# Films that contain arsenic and their electron affinity and ionisation energy

Below are electron affinity and ionisation energy of 14 films that contain arsenic, calculated with WC using SIESTA 5.4.2. The calculations start from structures already relaxed with r2SCAN.

```
crystal             crystal structure    film  electron affinity (eV)  ionisation energy (eV)
SrCuAs(11-20)                P6_3/mmc   4.2 Å                   2.035                    3.20
Ga2In3As5(11-20)                  R3m   8.4 Å                   3.861                    4.93
In5As4P(11-20)                    R3m   8.6 Å                   3.933                    4.95
PdAsSe(110)                     P2_13   4.3 Å                   4.851                    4.98
ZnSnAsP(010)                       Cc   8.1 Å                   4.346                    4.99
In3SbAsP(010)                      Cm   4.4 Å                   3.443                    5.03
In5Sb2AsP2(11-20)                 R3m   4.4 Å                   3.505                    5.07
Ga5As3P2(100)                    Imm2   5.9 Å                   4.789                    5.12
Al3GaIn2As3P3(010)                 Cm   6.1 Å                   4.607                    5.16
Al3AsPN(11-20)                   P3m1   7.3 Å                   3.858                    5.17
In2AsP(11-20)                     R3m   4.2 Å                   3.429                    5.20
AlGaInAs3(010)                   Imm2   4.1 Å                   3.681                    5.21
GaAs(001)                        Pa-3   3.5 Å                   3.726                    5.45
CuPbAsO4(010)                     P-1  11.4 Å                   3.533                    5.62
```

The ionisation energy and the electron affinity of these crystals vary independently, as far as the table shows. Of all entries, CuPbAsO4(010) has the highest ionisation energy (5.62 eV) and SrCuAs(11-20) the lowest (3.20 eV). The ionisation energy barely separates Ga5As3P2(100) (5.12 eV) from In2AsP(11-20) (5.20 eV), whereas the electron affinity does: 4.789 eV against 3.429 eV.